## Data on band gap and volume per atom for crystals of space group Fm-3m that contain chlorine

Using VASP with PBEsol, we calculated the band gap and volume per atom of 7 crystals of space group Fm-3m that contain chlorine, and the results are collected in the table.

```
crystal    band gap (eV)  volume per atom (Å³)
K6NCl3              0.00                  35.2
Ag6HgCl8            0.76                  21.6
K2GaAgCl6           0.67                  24.9
Cs2YCuCl6           2.56                  27.0
Ba2NaClO6           0.88                  13.0
TiNbCl6             0.00                  27.0
Cs2MoCl6            0.00                  29.3
```

At 35.2 Å³, the volume per atom of K6NCl3 is the largest listed. Ba2NaClO6 sits at the other end with 13.0 Å³. Across the table, band gap mostly falls as volume per atom increases, so a larger volume per atom tends to mean a smaller band gap. For Cs2YCuCl6 (volume per atom 27.0 Å³, band gap 2.56 eV) and Ag6HgCl8 (volume per atom 21.6 Å³, band gap 0.76 eV), the tendency fails: the larger volume per atom belongs to Cs2YCuCl6, yet its band gap is larger.